# Carbon interstitials: defect formation energy and maximum shift of a host atom

This table lists the defect formation energy and maximum shift of a host atom of 17 carbon interstitials, calculated with PET-OMat-S in UPET 0.3.1.

<table>
<tr><th>crystal</th><th>crystal structure</th><th>defect</th><th>defect formation energy (eV)</th><th>max. shift of a host atom (Å)</th></tr>
<tr><td>TaWMoN3</td><td>R3</td><td>C interstitial, cell of 25 atoms</td><td>3.82</td><td>0.6</td></tr>
<tr><td>PaN</td><td>rock salt</td><td>C interstitial, cell of 33 atoms</td><td>2.68</td><td>0.7</td></tr>
<tr><td>Zr3HfN4</td><td>I4/mmm</td><td>C interstitial, cell of 33 atoms</td><td>4.18</td><td>1.4</td></tr>
<tr><td>NbN</td><td>WC type</td><td>C interstitial, cell of 37 atoms</td><td>5.01</td><td>0.8</td></tr>
<tr><td>TiN</td><td>NiAs type</td><td>C interstitial, cell of 37 atoms</td><td>5.04</td><td>0.7</td></tr>
<tr><td>Al2Cu</td><td>antifluorite</td><td>C interstitial, cell of 25 atoms</td><td>2.54</td><td>0.4</td></tr>
<tr><td>CrAgTe2</td><td>R3m</td><td>C interstitial, cell of 29 atoms</td><td>2.90</td><td>2.6</td></tr>
<tr><td>Al4C3</td><td>R-3m</td><td>C interstitial, cell of 29 atoms</td><td>3.28</td><td>0.7</td></tr>
<tr><td>Al3Ag</td><td>P4/mmm</td><td>C interstitial, −1% biaxial strain in the (001) plane, cell of 33 atoms</td><td>1.26</td><td>0.3</td></tr>
<tr><td>Ti3WCN</td><td>Imm2</td><td>C interstitial, cell of 31 atoms</td><td>−1.66</td><td>0.1</td></tr>
<tr><td>ZrSi</td><td>Pnma</td><td>C interstitial, cell of 33 atoms</td><td>1.75</td><td>0.2</td></tr>
<tr><td>CaMg14Mn</td><td>Amm2</td><td>C interstitial, cell of 33 atoms</td><td>0.55</td><td>0.3</td></tr>
<tr><td>BaPtP</td><td>P2_13</td><td>C interstitial, cell of 25 atoms</td><td>2.34</td><td>0.7</td></tr>
<tr><td>TaIr3</td><td>Cu3Au type</td><td>C interstitial, cell of 33 atoms</td><td>2.01</td><td>0.1</td></tr>
<tr><td>HfNbW2C3</td><td>R3m</td><td>C interstitial, cell of 29 atoms</td><td>−0.07</td><td>0.0</td></tr>
<tr><td>Si5SnC6</td><td>P3m1</td><td>C interstitial, cell of 49 atoms</td><td>4.92</td><td>0.5</td></tr>
<tr><td>C</td><td>diamond</td><td>C interstitial, cell of 33 atoms</td><td>9.85</td><td>0.6</td></tr>
</table>

Values of the defect formation energy lie between −1.66 eV, for the C interstitial in Ti3WCN, and 9.85 eV, for the C interstitial in C. As a tendency, the defect formation energy is higher for crystals whose maximum shift of a host atom is larger. One case that departs from this is the C interstitial in CrAgTe2, whose maximum shift of a host atom of 2.6 Å exceeds the 0.6 Å of the C interstitial in C, while its defect formation energy of 2.90 eV is lower than the 9.85 eV of the C interstitial in C. The C interstitial in PaN and the C interstitial in Si5SnC6 also do not follow the tendency. The maximum shift of a host atom of the C interstitial in PaN is 0.7 Å and that of the C interstitial in Si5SnC6 is 0.5 Å, so the C interstitial in PaN has the larger maximum shift of a host atom. Its defect formation energy, however, is 2.68 eV, which is lower than the 4.92 eV of the C interstitial in Si5SnC6. The 3 crystals that contain tungsten have a mean defect formation energy of 0.70 eV, compared with 3.45 eV for the others.